For 12 crystals of space group R3m that contain antimony, the table gives the density, formation energy and mean nearest-neighbour distance as we calculate them with PBE, using Quantum ESPRESSO. The mean atomic mass does not come from the calculations: it follows from the formula.

```
crystal       density (g/cm³)  formation energy (eV/atom)  mean nearest-neighbour distance (Å)  mean atomic mass (u)
In5Sb2As2P              5.252                     -0.1600                               2.7008                 99.84
In4SbAsP2               5.021                     -0.1730                               2.6391                 89.74
AlGa2InSbAs3            4.889                     -0.2454                               2.5530                 78.47
MgSnSb2                 4.497                     -0.1015                               2.8182                 96.63
B4SbAsP2                4.513                     -0.0105                               2.0161                 37.73
In5Sb4P                 5.263                     -0.1074                               2.7820                109.21
In5Sb3As2               5.374                     -0.1476                               2.7639                108.92
Ga4SbAsP2               4.702                     -0.2851                               2.4374                 67.19
Ga2In2SbP3              4.674                     -0.2242                               2.4756                 72.97
GaInSb2                 5.337                     -0.1237                               2.7406                107.02
Al4SbAsP2               3.219                     -0.4263                               2.4381                 45.82
BiSb                    8.024                     -0.0073                               3.0272                165.37
```

BiSb has the highest density in the table, 8.024 g/cm³, and Al4SbAsP2 has the lowest density, 3.219 g/cm³. The mean atomic mass tends to rise with the density: where the density is higher, the mean atomic mass is mostly higher too. Ga4SbAsP2 and MgSnSb2 go against this tendency. The density of Ga4SbAsP2 is higher (4.702 g/cm³ against 4.497 g/cm³), yet its mean atomic mass is lower (67.19 u against 96.63 u). Density divides mean atomic mass by volume per atom, and MgSnSb2 loses on volume: 35.68 Å³ against 23.73 Å³ for Ga4SbAsP2. That is why it is less dense despite its heavier atoms.